Maximum atomic spin moment and maximum gap near the Fermi level were calculated for 13 point defects in crystals that contain lanthanum with PBEsol in the unnamed code and are collected below.

| crystal | crystal structure | defect | max. spin moment of an atom (μB) | max. gap near the Fermi level (eV) |
|---|---|---|---|---|
| La2MgGeO6 | R-3 | In-doped, cell of 40 atoms | 0.058 | 4.4 |
| La2TiBiO6 | R3 | Zr-doped, cell of 40 atoms | 0.107 | 1.6 |
| LaAlO3 | R-3c | Pb-doped, cell of 40 atoms | 0.148 | 3.8 |
| LaTaSi2O8 | I-4m2 | La vacancy, cell of 47 atoms | 0.175 | 3.3 |
| Ba2LaTaO6 | Pmm2 | Ta interstitial, cell of 31 atoms | 0.186 | 1.1 |
| La2O3 | C2/m | 25% Ba, −4.5% biaxial strain in the (11-20) plane | 0.265 | 3.4 |
| LaYTa2O8 | C2 | Ta vacancy (site 1 of 2), cell of 23 atoms | 0.265 | 3.0 |
| LaGaO3 | R-3c | 16.7% P | 0.416 | 1.2 |
| Ba2LaNbO6 | C2/m | P-doped, cell of 40 atoms | 0.454 | 1.4 |
| LaScO3 | Pnma | 12.5% Ti | 0.499 | 3.3 |
| LaSc2RuO6 | R3 | P-doped, cell of 40 atoms | 0.686 | 0.9 |
| La3FeO6 | R3 | 16.7% N | 2.677 | 0.7 |
| LaFeBi2O6 | R3 | Cd-doped, cell of 30 atoms | 3.706 | 0.5 |

- Of all entries, In-doped La2MgGeO6 has the largest maximum gap near the Fermi level and Cd-doped LaFeBi2O6 the smallest (4.4 eV and 0.5 eV).
- In most rows a larger maximum atomic spin moment goes with a smaller maximum gap near the Fermi level.
- Counterexample: maximum atomic spin moment of LaScO3 with 12.5% Ti is larger than that of the Ta interstitial in Ba2LaTaO6 (0.499 μB, 0.186 μB), yet the maximum gap near the Fermi level of LaScO3 with 12.5% Ti is larger (3.3 eV, 1.1 eV).